**Lattice parameter a and maximum zone-centre phonon frequency without LO shift in a set of crystals of space group P4/mmm that contain copper**

The table below lists the lattice parameter a and maximum zone-centre phonon frequency without LO shift of 6 crystals of space group P4/mmm that contain copper, and every value in it was calculated with vdW-DF-cx in SIESTA.

| crystal | a (Å) | max. phonon at Γ, no LO shift (cm⁻¹) |
|---|---|---|
| Ga2Cu | 2.82 | 236.8 |
| CaCuO2 | 3.86 | 587.9 |
| MgCuO2 | 3.77 | 706.4 |
| AlCu | 2.83 | 281.8 |
| Cu4BN2Cl | 3.95 | 1340.9 |
| CuIr | 2.66 | 250.8 |

There is a clear trend between the maximum zone-centre phonon frequency without LO shift and the lattice parameter a. On the whole, the crystals with a higher maximum zone-centre phonon frequency without LO shift also show a larger lattice parameter a. An exception can be found in MgCuO2 and CaCuO2. With 706.4 cm⁻¹, MgCuO2 has a higher maximum zone-centre phonon frequency without LO shift than CaCuO2 with 587.9 cm⁻¹, yet its lattice parameter a (3.77 Å) is smaller than the lattice parameter a of CaCuO2 (3.86 Å). Of all the crystals listed, Cu4BN2Cl has the largest lattice parameter a (3.95 Å) and CuIr the smallest (2.66 Å).